**Calculated lattice parameter b and band gap for crystals of space group Immm that contain oxygen**

For 8 crystals of space group Immm that contain oxygen, lattice parameter b and band gap were calculated with AM05 using SIESTA. The results are tabulated below. With AM05, calculated band gaps usually come out smaller than measured ones.

```
crystal     b (Å)  band gap (eV)
TaNbO5     7.7121          1.653
K2PbO2     5.3266          0.161
HfTi3O8    6.5496          1.956
V3SnO8     6.4543          0.000
K2SnO2     5.3231          0.000
Sc2TaNbO8  6.6447          2.116
Y2TaNbO8   6.8938          2.226
K2ZnO2     5.2643          0.714
```

Where the band gap is larger, the lattice parameter b is mostly larger as well. An exception: the band gap of K2ZnO2 is larger than that of V3SnO8 (0.714 eV against 0.000 eV), whereas its lattice parameter b is smaller (5.2643 Å against 6.4543 Å). The mean band gap is 1.998 eV for the 3 crystals that contain niobium and 0.566 eV for the remainder.